Crystals of space group Fm-3m: minimum direct gaps

For 10 crystals of space group Fm-3m, the table gives the minimum direct gaps as obtained from LAK calculations carried out with VASP 6.6.1. Before these calculations, the structures were relaxed with a different method, PBE. Unlike the other columns, the mean atomic mass needs no calculation. It is fixed by the formula alone.

```
crystal    mean atomic mass (u)  minimum direct gap (eV)
AlPb2BiO6                 74.64                    0.290
Ba2TlReO6                 76.12                    0.752
Cs2PtI6                  135.81                    0.954
Cs2TeI6                  128.31                    1.882
MgMoPb2O6                 63.06                    2.274
Ba2NaReO6                 57.99                    2.344
Cs2TiCl6                  58.49                    2.744
ZrTiPb2O6                 64.95                    3.099
BaCaHf2O6                 63.04                    4.365
Sr2HfSnO6                 56.84                    4.856
```

There is a general tendency in the table for the mean atomic mass to be lower when the minimum direct gap is larger. Cs2PtI6 and AlPb2BiO6 go against this trend. Cs2PtI6 has the larger minimum direct gap of the two (0.954 eV against 0.290 eV), yet its mean atomic mass, 135.81 u, is higher than that of AlPb2BiO6, 74.64 u. The minimum direct gap ranges from 0.290 eV for AlPb2BiO6 to 4.856 eV for Sr2HfSnO6.